**Table of gap between filled and empty levels and distance to the site's neighbours for point defects in crystals that contain oxygen**

The table lists gap between filled and empty levels and distance to the site's neighbours for 6 point defects in crystals that contain oxygen, all calculated at the r2SCAN+rVV10+SOC level with the unnamed code.

```
crystal  crystal structure                      defect  gap between filled and empty levels (eV)  mean distance to neighbours (Å)
ZnO            zinc blende                     3.7% Pb                                      0.90                           2.2738
PbO                 P6_3mc  Bi-doped, cell of 32 atoms                                      0.00                           2.2071
GaAgO2                R-3m  Pb-doped, cell of 52 atoms                                      0.00                           2.1950
TiO2              I4_1/amd                    5.56% Pd                                      1.97                           1.9770
NbAlO4                C2/m                      25% Ga                                      4.02                           1.9664
PbO2                  Pa-3                    6.25% Ge                                      0.00                           1.9359
```

No clear relation between distance to the site's neighbours and gap between filled and empty levels shows up in this table.